This entry holds the Fermi velocity, density and band gap of 9 crystals that contain gallium, as calculated with vdW-DF-cx in VASP.

```
crystal  structure  mean Fermi velocity (×10⁵ m/s)  density (g/cm³)  band gap (eV)
AlGaNi2    Heusler                             7.3              7.5           0.00
Ga2PN        P-3m1                             9.2              5.9           0.00
Lu2MgGa    Heusler                             3.9              8.4           0.00
GaRu     CsCl type                             4.9             10.6           0.00
GaInSe2     P4/mmm                             8.2              6.2           0.00
AlGaRu2     P4/mmm                             4.5              9.3           0.00
AlGaIr2     P4/mmm                             3.4             14.6           0.00
AlGaCo2     P4/mmm                             2.4              7.8           0.00
AlGaNi2     P4/mmm                             7.0              7.5           0.00
```

The density is highest for AlGaIr2, with 14.6 g/cm³, and lowest for Ga2PN, with 5.9 g/cm³. There is a tendency for the density to go down as the Fermi velocity goes up, with some exceptions. The tendency does not hold for GaRu and AlGaCo2. Although GaRu has the higher Fermi velocity, 4.9 ×10⁵ m/s compared with 2.4 ×10⁵ m/s, its density of 10.6 g/cm³ is higher than the 7.8 g/cm³ of AlGaCo2.